## Log entry: effective hole mass and minimum direct gap of crystals of two elements

I calculated the effective hole mass and minimum direct gap of 8 crystals of two elements with GLLB-SC in GPAW 26.7.0, and the table below lists the results. Geometries: relaxed earlier with r2SCAN, then kept fixed for these calculations. Mean atomic masses follow from the formulas alone.

<table>
<tr><th>crystal</th><th>structure</th><th>hole mass (mₑ)</th><th>minimum direct gap (eV)</th><th>mean atomic mass (u)</th></tr>
<tr><td>BSb</td><td>zinc blende</td><td>0.202</td><td>2.8</td><td>66</td></tr>
<tr><td>KBr</td><td>rock salt</td><td>1.731</td><td>8.5</td><td>60</td></tr>
<tr><td>NaI</td><td>rock salt</td><td>0.893</td><td>6.7</td><td>75</td></tr>
<tr><td>Hf3N4</td><td>I-43d</td><td>1.401</td><td>3.8</td><td>84</td></tr>
<tr><td>AlSb</td><td>wurtzite</td><td>0.263</td><td>1.9</td><td>74</td></tr>
<tr><td>PbTe</td><td>rock salt</td><td>0.144</td><td>1.5</td><td>167</td></tr>
<tr><td>HgTe</td><td>P3_221</td><td>0.684</td><td>1.3</td><td>164</td></tr>
<tr><td>LiBr</td><td>rock salt</td><td>0.965</td><td>8.4</td><td>43</td></tr>
</table>

On the whole the mean atomic mass falls as the minimum direct gap rises, with some exceptions. One exception is NaI: its minimum direct gap is larger than that of BSb (6.7 eV against 2.8 eV), yet its mean atomic mass is higher (75 u against 66 u). There is one more case of this kind. Although the minimum direct gap of Hf3N4 (3.8 eV) is larger than that of AlSb (1.9 eV), the mean atomic mass of Hf3N4 is higher, 84 u compared with 74 u for AlSb. I get the smallest minimum direct gap for HgTe (1.3 eV) and the largest minimum direct gap for KBr (8.5 eV).